Using UPET with PET-OMat-S, the change in volume per atom and distance to the site's neighbours were calculated for 7 chlorine-doped crystals, and the results are collected in the table below.

| crystal | crystal structure | defect | change in volume (%) | mean distance to neighbours (Å) |
|---|---|---|---|---|
| ZnSnO3 | R32 | Cl-doped, cell of 40 atoms | 4.3 | 2.528 |
| MgHgS2 | R3m | Cl-doped, cell of 28 atoms | 1.8 | 2.823 |
| PbTiO3 | P4mm | Cl-doped, cell of 30 atoms | 8.0 | 2.469 |
| CdAs2 | I4_122 | Cl-doped, cell of 24 atoms | 0.1 | 3.056 |
| Cd4Se3S | P-43m | Cl-doped, cell of 32 atoms | 1.6 | 2.887 |
| Zn3Se2S | P3m1 | Cl-doped, cell of 24 atoms | 2.7 | 2.664 |
| MgZnO2 | R3m | Cl-doped, +3% biaxial strain in the (0001) plane, cell of 28 atoms | 2.9 | 2.432 |

The largest distance to the site's neighbours is found for Cl-doped CdAs2 and the smallest for Cl-doped MgZnO2, with values of 3.056 Å and 2.432 Å. As a rough trend, the change in volume per atom is smaller for crystals whose distance to the site's neighbours is larger.

Cl-doped ZnSnO3 departs from this tendency: its distance to the site's neighbours is larger than that of Cl-doped MgZnO2 (2.528 Å against 2.432 Å), yet its change in volume per atom is larger (4.3 % against 2.9 %). Taking only the 3 crystals that contain oxygen, the mean distance to the site's neighbours comes out as 2.476 Å, compared with 2.857 Å for the remaining ones.